Table of transverse speed of sound, formation energy and Young's modulus for crystals that contain vanadium

This table holds transverse speed of sound, formation energy and Young's modulus for 7 crystals that contain vanadium. The values come from LDA calculations in the unnamed plane-wave code.

```
crystal     structure  transverse speed of sound (km/s)  formation energy (eV/atom)  Young's modulus (GPa)
VPt3       Cu3Au type                               2.7                     -0.4429                    342
V4N3O           Pm-3m                               4.5                     -1.5023                    351
Ta2VN3            R32                               4.5                     -1.5304                    629
V2Cd2O7          C2/m                               2.4                     -2.1872                     79
V2Mn2O7          C2/m                               3.3                     -2.2442                    128
V4FeCuO12         P-1                               2.6                     -2.2523                     66
YScV2O8           I-4                               3.5                     -3.2592                    157
```

The transverse speed of sound tends to be higher where the Young's modulus is higher. VPt3 runs against this: its Young's modulus is higher than that of V2Mn2O7 (342 GPa against 128 GPa), but its transverse speed of sound is lower (2.7 km/s against 3.3 km/s).